Computed density, elastic constant C12, longitudinal speed of sound and minimum direct gap of crystals of three elements

For 8 crystals of three elements, density, elastic constant C12, longitudinal speed of sound and minimum direct gap were computed with PBE, using SIESTA, and are collected below.

| crystal | density (g/cm³) | C12 (GPa) | longitudinal speed of sound (km/s) | minimum direct gap (eV) |
|---|---|---|---|---|
| CdPtCl6 (R-3) | 4.683 | 22 | 3.52 | 1.30 |
| AlAgTe2 (I-42d) | 5.148 | 43 | 3.81 | 1.16 |
| NaHF2 (R-3m) | 2.055 | 16 | 4.66 | 7.01 |
| NaLuO2 (I4_1/amd) | 7.229 | 125 | 4.93 | 3.77 |
| Ga3As2P (I-4m2) | 4.652 | 22 | 5.20 | 0.55 |
| LiRuN (P6_3mc) | 5.265 | 190 | 5.22 | 0.96 |
| TiPtSi (half-Heusler) | 8.736 | 145 | 5.51 | 1.74 |
| Li2SnN2 (P-3m1) | 5.021 | 67 | 6.71 | 1.68 |

Crystals with a higher elastic constant C12 tend to have a higher density as well, though not in every case. Compared with NaLuO2, LiRuN has a higher elastic constant C12, 190 GPa against 125 GPa, and nevertheless a lower density, 5.265 g/cm³ against 7.229 g/cm³. Looking down the elastic constant C12 column, the values run from 16 GPa for NaHF2 to 190 GPa for LiRuN.